# Calculated lattice parameter a, Young's modulus and elastic constant C44 for crystals of space group P-43m that contain phosphorus

For 7 crystals of space group P-43m that contain phosphorus the calculated lattice parameter a, Young's modulus and elastic constant C44 are given below. The calculations used SevenNet-0 and were run in SevenNet.

| crystal | a (Å) | Young's modulus (GPa) | C44 (GPa) |
|---|---|---|---|
| Ga4PN3 | 4.8322 | 106.76 | 51 |
| Y4ZnP4O | 5.9166 | 104.01 | 45 |
| Al4AsP3 | 5.5575 | 89.65 | 43 |
| Ga4As3P | 5.6813 | 75.37 | 34 |
| GaIn3P4 | 5.8446 | 71.46 | 30 |
| Ga4Sb3P | 6.0310 | 42.90 | 19 |
| Y3ZnTlP4 | 6.4792 | 18.13 | 4 |

The order by Young's modulus and the order by elastic constant C44 are identical here. The Young's modulus is highest for Ga4PN3, with 106.76 GPa, and lowest for Y3ZnTlP4, with 18.13 GPa.